This section reports calculated density of states near the Fermi level and volume per atom for 6 crystals of three elements. All values come from PBE calculations carried out in Quantum ESPRESSO.

| crystal | DOS within 0.2 eV of the Fermi level (states/eV per atom) | volume per atom (Å³) |
|---|---|---|
| La3GaBr3 (Pm-3m) | 0.3 | 33.18 |
| AlWN2 (Imm2) | 0.3 | 9.76 |
| Ti2AlC (P6_3/mmc) | 0.3 | 13.98 |
| Ti5CN4 (Immm) | 0.4 | 9.69 |
| ZrVN2 (Pmmn) | 0.5 | 10.33 |
| La3CoBr3 (Pm-3m) | 1.1 | 31.52 |

In this table the volume per atom and the density of states near the Fermi level vary without any obvious connection to one another.